### Films with (110) faces, calculated work function and density of states near the Fermi level

PySCF calculations with RPBE provided the work function and density of states near the Fermi level of the 7 films with (110) faces in the table. The crystal structures were relaxed beforehand with PBEsol, a different method from the one used for these values.

\begin{tabular}{lrrrr}
\hline
crystal & crystal structure & film & work function (eV) & DOS within 0.2 eV of the Fermi level (states/eV per atom) \\
\hline
Li(110) & – & 10 Å, Li at the surface & 3.484 & 0.49 \\
La(110) & fcc & 10.9 Å & 2.657 & 1.39 \\
LiPb(110) & – & 10 Å, Pb at the surface & 4.215 & 0.46 \\
Sn(110) & I4\_1/amd & 12.4 Å & 4.276 & 0.57 \\
W(110) & bcc & 4.5 Å & 4.518 & 0.95 \\
Ta(110) & bcc & 7.0 Å & 4.867 & 1.30 \\
TaNb(110) & CsCl type & 11.6 Å & 4.676 & 1.34 \\
\hline
\end{tabular}

The values show no systematic dependence of the work function on the density of states near the Fermi level. Of the crystals listed, Ta(110) has the largest work function (4.867 eV) and La(110) the smallest (2.657 eV).